The table below lists the mean nearest-neighbour distance, density of states near the Fermi level and formation energy of 7 crystals of three elements, calculated with optB86b-vdW in VASP 6.6.1.

| crystal | mean nearest-neighbour distance (Å) | DOS within 0.2 eV of the Fermi level (states/eV per atom) | formation energy (eV/atom) |
|---|---|---|---|
| Ni2ReSi (Heusler) | 2.5012 | 1.19 | 0.1067 |
| MnNi4Ge3 (Im-3m) | 2.5188 | 0.62 | −0.1389 |
| Ti3TaSi4 (Pmmm) | 2.5947 | 0.60 | −0.4660 |
| Y3InO (Pm-3m) | 2.5686 | 0.57 | −1.5772 |
| ThAl2Au2 (P4/nmm) | 2.6945 | 0.41 | −0.7303 |
| Pt3TeSe5 (P3m1) | 2.5668 | 0.30 | −0.3649 |
| Ni2SiGe (P2_1/m) | 2.3080 | 0.28 | −0.4105 |

An inverse relation between mean nearest-neighbour distance and formation energy is apparent. Crystals whose mean nearest-neighbour distance is larger generally have a lower formation energy, though not in every case. MnNi4Ge3 and Ni2SiGe go against this tendency. MnNi4Ge3 has the larger mean nearest-neighbour distance of the two (2.5188 Å against 2.3080 Å). Yet its formation energy is higher: −0.1389 eV/atom against −0.4105 eV/atom.

Taking separately the 3 crystals that contain nickel, one finds a mean formation energy of −0.1476 eV/atom for them and of −0.7846 eV/atom for the rest. The highest formation energy in the table belongs to Ni2ReSi, with 0.1067 eV/atom. At the other end of the range lies Y3InO, with −1.5772 eV/atom. Although Y3InO and Pt3TeSe5 are close in mean nearest-neighbour distance, at 2.5686 Å and 2.5668 Å, their formation energy differs markedly, being −1.5772 eV/atom and −0.3649 eV/atom respectively.